The values in this table come from PBE calculations in CP2K and cover the degree of spin polarisation near the Fermi level, net spin moment per atom and density of states near the Fermi level of 17 crystals that contain manganese. Before these calculations, we relax all crystal structures with PBEsol. The mean atomic mass column derives from the formula of each crystal, not from the calculations.

| crystal | structure | mean atomic mass (u) | degree of spin polarisation (%) | net moment per atom (μB) | DOS within 0.2 eV of the Fermi level (states/eV per atom) |
|---|---|---|---|---|---|
| MnRh | CsCl type | 79 | 81.4 | 2.0 | 0.790 |
| Mn3Ga | I4/mmm | 59 | 51.9 | 0.4 | 0.723 |
| NbMnGe | P-62m | 73 | 45.4 | 0.7 | 0.995 |
| BaSrMn2O5 | Pmmm | 46 | 35.0 | 0.8 | 0.137 |
| Mn2AlB2 | Cmmm | 32 | 31.9 | 0.2 | 0.436 |
| MnFe4Pt5 | P2/m | 125 | 31.8 | 1.7 | 0.688 |
| Mn3GaN | Pm-3m | 50 | 31.0 | 0.6 | 0.685 |
| Mn3AlPt4 | Im-3m | 122 | 28.2 | 1.6 | 0.516 |
| MnSn2 | I4/mcm | 97 | 27.1 | 0.7 | 0.493 |
| Mn3In2Ru3C2 | P4mm | 72 | 24.4 | 0.8 | 0.562 |
| Mn2FeNi4Pt | Pmm2 | 74 | 14.5 | 1.4 | 1.034 |
| VMnCS | P3m1 | 37 | 11.7 | 0.5 | 0.642 |
| MnCr3Si4 | R3 | 40 | 10.0 | 0.5 | 0.716 |
| Mn3Co5 | Im-3m | 57 | 6.1 | 2.1 | 0.890 |
| SrMnCO2 | P4/mmm | 37 | 5.0 | 0.2 | 0.307 |
| NbMnPb | P-62m | 118 | 3.9 | 1.0 | 0.738 |
| MnCrSbP | P3m1 | 65 | 0.1 | 1.2 | 0.556 |

A higher mean atomic mass tends to go with a larger net spin moment per atom in this table. The tendency does not hold between MnSn2 and Mn3Co5: the mean atomic mass is 97 u for MnSn2 and 57 u for Mn3Co5, but the net spin moment per atom is 0.7 μB for MnSn2 and 2.1 μB for Mn3Co5, so MnSn2 has the smaller net spin moment per atom.